This table brings together 6 crystals that contain oxygen and reports their net spin moment per atom, degree of spin polarisation near the Fermi level and density, which we compute with PBE in VASP.

```json
[
  {"crystal": "CrSbPO (P4/nmm)", "net moment per atom (μB)": 0.515, "degree of spin polarisation (%)": 2, "density (g/cm³)": 5.66},
  {"crystal": "NbRuPb2O6 (P4/mmm)", "net moment per atom (μB)": 0.109, "degree of spin polarisation (%)": 50, "density (g/cm³)": 8.88},
  {"crystal": "ZrRuPb2O6 (P4mm)", "net moment per atom (μB)": 0.192, "degree of spin polarisation (%)": 57, "density (g/cm³)": 8.49},
  {"crystal": "V3GeS4O (P-6m2)", "net moment per atom (μB)": 0.733, "degree of spin polarisation (%)": 75, "density (g/cm³)": 3.96},
  {"crystal": "SmTiSO2 (P4/mmm)", "net moment per atom (μB)": 1.150, "degree of spin polarisation (%)": 89, "density (g/cm³)": 5.72},
  {"crystal": "HfRuPb2O6 (C2/m)", "net moment per atom (μB)": 0.200, "degree of spin polarisation (%)": 98, "density (g/cm³)": 9.83}
]
```

At the top of the range in density stands HfRuPb2O6 with 9.83 g/cm³. At the bottom stands V3GeS4O with 3.96 g/cm³. The table shows a tendency for the density to decrease as the net spin moment per atom increases. One exception involves SmTiSO2 and CrSbPO. Although SmTiSO2 has the larger net spin moment per atom, with 1.150 μB against 0.515 μB, its density of 5.72 g/cm³ is higher than that of CrSbPO, 5.66 g/cm³. A mean density of 9.07 g/cm³ characterizes the 3 crystals that contain lead, while the remaining crystals average 5.11 g/cm³.